Table of mean nearest-neighbour distance, electron affinity and effective hole mass: sheets that contain hafnium

Calculations with PBE+D3(BJ) in the unnamed code give the mean nearest-neighbour distance, electron affinity and effective hole mass of the 6 sheets that contain hafnium collected in the table.

```
crystal,form,mean nearest-neighbour distance (Å),electron affinity (eV),hole mass (mₑ)
ZrHf2TiS8,2 layers,2.4946,5.6,0.233
Zr3HfSe8,2 layers,2.6786,5.2,0.176
ZrHf2Se4S2,2 layers,2.5990,5.2,0.184
Zr2HfSe6,2 layers,2.6747,5.2,0.177
HfS2,single layer,2.5465,5.1,0.252
ZrHf2Te2S4,single layer,2.6168,5.1,0.221
```

The mean nearest-neighbour distance ranges from 2.4946 Å for ZrHf2TiS8 to 2.6786 Å for Zr3HfSe8. On the whole, the mean nearest-neighbour distance is smaller where the effective hole mass is larger, though the tendency is not without exceptions. The tendency has exceptions. One is HfS2, which has a larger effective hole mass than ZrHf2TiS8 (0.252 mₑ against 0.233 mₑ) but a mean nearest-neighbour distance of 2.5465 Å, larger than the 2.4946 Å of ZrHf2TiS8.